Calculations with LDA in VASP give the density and volume per atom shown here. The set holds 12 crystals that contain titanium. Mean atomic mass needs no calculation. The formula alone gives it.

```
crystal   structure  density (g/cm³)  volume per atom (Å³)  mean atomic mass (u)
TiPt3    Cu3Au type             18.0                 14.57                   158
TiAu      CsCl type             12.5                 16.24                   122
TiMo           Cmmm              8.0                 15.00                    72
TiFe      CsCl type              7.2                 12.01                    52
Ti3Sn      P6_3/mmc              6.5                 16.82                    66
ZrTi      rock salt              5.8                 19.76                    70
Ti7Mo          R-3m              5.7                 15.73                    54
TiZnO3          R-3              5.4                  9.93                    32
Ti3Be      P6_3/mmc              4.6                 13.91                    38
NaTiO2         R-3m              4.3                  9.96                    26
TiSi2          Fddd              4.3                 13.51                    35
Ti3Sn     ReO3 type              3.4                 32.34                    66
```

- In most cases, the volume per atom is larger when the mean atomic mass is higher. This is a tendency, not a law.
- Take TiPt3 and Ti3Sn (ReO3 type). TiPt3 has the higher mean atomic mass, 158 u against 66 u. But its volume per atom is smaller, 14.57 Å³ against 32.34 Å³.
- Volume per atom spans from 9.93 Å³ for TiZnO3 to 32.34 Å³ for Ti3Sn (ReO3 type). So Ti3Sn (ReO3 type) has the largest volume per atom and TiZnO3 the smallest volume per atom.